### Calculated ionisation energy and band gap of films with (110) faces

The table lists 14 films with (110) faces with their ionisation energy and band gap. All values come from WC calculations run in GPAW. All structures had already been relaxed with r2SCAN. The values here were calculated on those structures.

\begin{tabular}{lrrrr}
\hline
crystal & crystal structure & film & ionisation energy (eV) & band gap (eV) \\
\hline
LiSi2N3(110) & Cmc2\_1 & 9.2 Å & 5.44 & 3.6 \\
ZnSnAs2(110) & I-42d & 10.3 Å & 4.87 & 0.3 \\
ZrSiO4(110) & I4\_1/amd & 9.4 Å & 7.79 & 4.2 \\
Si(110) & Ia-3 & 4.7 Å, H-capped & 5.05 & 2.0 \\
Mg2Si(110) & antifluorite & 4.5 Å & 3.81 & 0.6 \\
GaCuS2(110) & I-42d & 7.5 Å & 5.38 & 1.5 \\
BeSiAs2(110) & I-42d & 15.1 Å & 5.16 & 0.4 \\
TiRuTe(110) & half-Heusler & 8.6 Å & 4.09 & 0.3 \\
Ga2InP3(110) & Cmc2\_1 & 11.6 Å & 5.38 & 1.5 \\
BeS(110) & zinc blende & 10.3 Å & 6.47 & 4.5 \\
CsTlICl(110) & P4mm & 10.3 Å & 5.02 & 2.9 \\
TiSnS4(110) & Imma & 5.0 Å & 6.05 & 0.9 \\
AgInTe2(110) & I-42d & 4.5 Å & 5.50 & 1.7 \\
TiO2(110) & I4\_1/amd & 5.3 Å & 7.23 & 2.8 \\
\hline
\end{tabular}

In the table, ZrSiO4(110) has the highest ionisation energy. That value is 7.79 eV. At the other end sits Mg2Si(110), with 3.81 eV. Now compare the ionisation energy with the band gap. Crystals whose ionisation energy is higher mostly have a larger band gap too. This is a tendency, not a strict rule. Not every pair follows this. For TiSnS4(110), the ionisation energy is 6.05 eV, above the 5.02 eV of CsTlICl(110). But the band gap of TiSnS4(110) is 0.9 eV, which is smaller than the 2.9 eV of CsTlICl(110). LiSi2N3(110) and AgInTe2(110) almost match in ionisation energy: 5.44 eV against 5.50 eV. In band gap they differ clearly: 3.6 eV against 1.7 eV.